For 10 crystals that contain molybdenum, the band gaps were calculated with PBE0@PBE, using GPAW 26.7.0, and are collected in the table that follows. The structures on which these results rest had been relaxed with rVV10 beforehand. It should be kept in mind that the mean atomic mass follows from the formula alone and is not a computed result.

| crystal | band gap (eV) | mean atomic mass (u) |
|---|---|---|
| W3MoTe8 (P-6m2) | 1.792 | 139 |
| WMoTe4 (C2/m) | 1.807 | 132 |
| WMoTe4 (P-6m2) | 1.768 | 132 |
| MoTe2 (R3m) | 1.749 | 117 |
| MoTe2 (P6_3/mmc) | 1.716 | 117 |
| W3MoSe8 (P-6m2) | 2.006 | 107 |
| MoSe2 (P6_3/mmc) | 1.936 | 85 |
| MoS2 (P6_3/mmc) | 2.049 | 53 |
| WMoO6 (Pm) | 3.731 | 47 |
| WMo3O12 (Pm) | 3.703 | 41 |

On the whole, crystals with a higher mean atomic mass have a smaller band gap. Consider, as a counterexample, W3MoTe8 and MoTe2 (P6_3/mmc). The mean atomic mass is 139 u for W3MoTe8 and 117 u for MoTe2 (P6_3/mmc), whereas the band gap is 1.792 eV and 1.716 eV, so the band gap of W3MoTe8 is larger despite its higher mean atomic mass.